# Crystals that contain sulfur: formation energies

The table below lists the formation energies of 8 crystals that contain sulfur, calculated with PBE in VASP. Unlike the other columns, the mean atomic mass is not obtained from the calculations but from the composition.

| crystal | structure | formation energy (eV/atom) | mean atomic mass (u) |
|---|---|---|---|
| Cr2SO9 | Cmmm | -0.916 | 23.34 |
| Zn3CdS4 | Amm2 | -0.740 | 54.60 |
| Mg3Cd4Se5S2 | R3m | -0.905 | 70.11 |
| Gd2Se2S | P-6m2 | -1.713 | 100.90 |
| CuPb4Se4S4 | R3m | -0.075 | 102.81 |
| GePb5Se2S4 | C2/m | -0.468 | 116.23 |
| Tl3Se2SN | Cm | 0.090 | 116.74 |
| Lu4Se3S | Pm-3m | -1.629 | 121.11 |

Comparing the formation energy with the mean atomic mass across the table reveals no clear pattern. A similar formation energy does not imply a similar mean atomic mass: Cr2SO9 (-0.916 eV/atom) and Mg3Cd4Se5S2 (-0.905 eV/atom) have values of the mean atomic mass of 23.34 u and 70.11 u. Of the crystals in the table, Tl3Se2SN has the highest formation energy (0.090 eV/atom) and Gd2Se2S the lowest (-1.713 eV/atom).